This entry collects volume per atom, transverse speed of sound and shear modulus for 11 crystals that contain cadmium. None of the values is measured: I calculated all of them in VASP with HSE06.

```
crystal       structure  volume per atom (Å³)  transverse speed of sound (km/s)  shear modulus (GPa)
Cd2SiGeP4           I-4                 21.82                              3.13                   42
CdGeP2            I-42d                 22.46                              2.96                   40
GaInCdSiAs4         I-4                 24.68                              2.66                   37
AlCdPS              R3m                 22.51                              3.00                   34
CdSiSbAs     I2_12_12_1                 26.97                              2.42                   30
Cd2Si2Sb3As          C2                 28.52                              2.34                   29
Cd2SeS            I-42d                 27.21                              1.85                   17
Cd2SeS             P3m1                 27.24                              1.83                   17
Cd4TeSeS2           I-4                 28.61                              1.80                   17
Cd2TeS            I-42d                 30.04                              1.76                   16
AlCdAgHgTe4         I-4                 33.03                              1.65                   16
```

I find the largest volume per atom for AlCdAgHgTe4 and the smallest for Cd2SiGeP4, at 33.03 Å³ and 21.82 Å³ respectively. On the whole, the transverse speed of sound is lower where the volume per atom is larger.

AlCdPS has a larger volume per atom than CdGeP2 (22.51 Å³ against 22.46 Å³), yet its transverse speed of sound is higher: 3.00 km/s against 2.96 km/s. The 3 crystals that contain phosphorus have a mean volume per atom of 22.26 Å³. The others average 28.29 Å³.